Computed distance to the site's neighbours and change in volume per atom of point defects in crystals that contain germanium

What follows is a table of 16 point defects in crystals that contain germanium with their distance to the site's neighbours and change in volume per atom. None of the values is measured. All were calculated at the PBE level using GPAW.

| crystal | crystal structure | defect | mean distance to neighbours (Å) | change in volume (%) |
|---|---|---|---|---|
| Ca2Ge | I4/mmm | La-doped, +1.5% biaxial strain in the (001) plane, cell of 24 atoms | 3.125 | 0.1 |
| Si3GeO8 | Cmmm | 6.25% N | 1.847 | 0.7 |
| Si2GeN4 | Cc | Bi-doped, cell of 28 atoms | 2.168 | 4.8 |
| WGeO5 | Pmma | Ta-doped, cell of 28 atoms | 2.061 | 0.9 |
| Si3Ge5Sn2 | Cm | Sb-doped, cell of 30 atoms | 2.695 | 1.6 |
| ZnGeN2 | R3m | C-doped, cell of 28 atoms | 1.990 | -0.2 |
| Si2GeC | P3m1 | N-doped, cell of 36 atoms | 2.080 | 0.6 |
| Ge | diamond | 6.25% N | 2.207 | -6.1 |
| Si3Ge | Cm | 4.17% P | 2.404 | -0.3 |
| Si5GeN8 | I-4 | In-doped, cell of 28 atoms | 2.104 | 4.5 |
| MnGaGe | P4/nmm | 25% Ti | 2.706 | 4.3 |
| Si7Ge3 | Imm2 | Sb-doped, cell of 30 atoms | 2.603 | 1.2 |
| Si3Ge4 | R3m | In-doped, cell of 42 atoms | 2.571 | 1.1 |
| PdPt3Si3Ge | Pm | 16.7% Al | 2.654 | 0.2 |
| Si3GeSn4 | Pmm2 | 16.7% As | 2.644 | 1.7 |
| Si5GeSn2 | Pm | In-doped, cell of 32 atoms | 2.628 | 1.3 |

Of all the crystals listed, La-doped Ca2Ge has the largest distance to the site's neighbours (3.125 Å) and Si3GeO8 with 6.25% N the smallest (1.847 Å). Between the change in volume per atom and the distance to the site's neighbours there is no clear relation in this table. The mean distance to the site's neighbours is 2.087 Å for the 3 crystals that contain nitrogen and 2.479 Å for all the others.